Listed here are 11 crystals that contain vanadium together with their bulk modulus, Debye temperature and elastic constant C13, each value having been calculated at the PET-OMAD-S level in UPET.

| crystal | bulk modulus (GPa) | elastic Debye temperature (K) | C13 (GPa) |
|---|---|---|---|
| Nb2VC3 (P-3m1) | 283.37 | 703 | 204 |
| TaNbV2O10 (P4) | 85.56 | 440 | 45 |
| TaVCN (P31m) | 291.02 | 629 | 155 |
| HfTaVN3 (P3m1) | 265.72 | 470 | 211 |
| Nb2V2WC5 (R-3m) | 298.56 | 638 | 220 |
| HfTiVN3 (P-3m1) | 272.55 | 617 | 199 |
| Zr2VC3 (P-3m1) | 243.76 | 745 | 144 |
| Ti2VCN2 (I4mm) | 270.08 | 858 | 130 |
| YVS4 (I4_1/amd) | 57.45 | 276 | 40 |
| Ta5VC6 (P-3m1) | 301.31 | 527 | 223 |
| VWPC (R3m) | 228.08 | 421 | 200 |

As a rule, those crystals whose elastic constant C13 is higher also have a bulk modulus that is higher. An exception is HfTaVN3 compared with TaVCN. Its elastic constant C13 is higher: 211 GPa versus 155 GPa. Its bulk modulus is lower: 265.72 GPa versus 291.02 GPa. The 7 crystals that contain carbon have a mean elastic constant C13 of 182 GPa, compared with 124 GPa for the others.